### The calculated change in volume per atom and distance to the site's neighbours of a set of point defects in crystals that contain oxygen

The table below lists the change in volume per atom and distance to the site's neighbours of 16 point defects in crystals that contain oxygen, all calculated with SevenNet-l3i5 in SevenNet 0.13.0.

```
crystal,crystal structure,defect,change in volume (%),mean distance to neighbours (Å)
RbNa2BO3,Pmmn,16.7% H,33.466,1.279
TaNbV2O10,P4,10% N,1.248,1.667
Na2Zn2O3,P4_32_12,"N-doped, cell of 28 atoms",0.518,1.913
CuO,P4_2/mmc,25% N,-1.422,1.917
TiO2,C2,"F-doped, cell of 24 atoms",1.607,1.968
BaLa2PdO5,P4/mbm,"Fe-doped, cell of 36 atoms",-0.494,1.979
Zn2CdO3,P3m1,8.33% N,-0.078,1.996
LuScTa2O8,P2,"Mo-doped, cell of 24 atoms",-0.036,2.026
Ba2LaSbO6,R-3,"N-doped, cell of 40 atoms",0.508,2.052
ZnCuO2,P3m1,11.1% Bi,2.741,2.244
GaInO3,P6_3/mmc,"Hg-doped, cell of 40 atoms",0.987,2.322
Zr4Pd2O,Fd-3m,"F-doped, cell of 28 atoms",-0.008,2.372
YGaO3,Pnma,"Se-doped, cell of 40 atoms",4.212,2.511
LaCuSO,P4/nmm,"Se-doped, cell of 32 atoms",0.966,2.538
LaInO3,Pnma,4.17% P,3.007,2.617
La3SnO3,C2/m,"As-doped, cell of 28 atoms",3.891,2.898
```

Of all the crystals here, As-doped La3SnO3 has the largest distance to the site's neighbours, at 2.898 Å, and RbNa2BO3 with 16.7% H the smallest distance to the site's neighbours, at 1.279 Å. The distance to the site's neighbours and the change in volume per atom show no clear relation to each other here.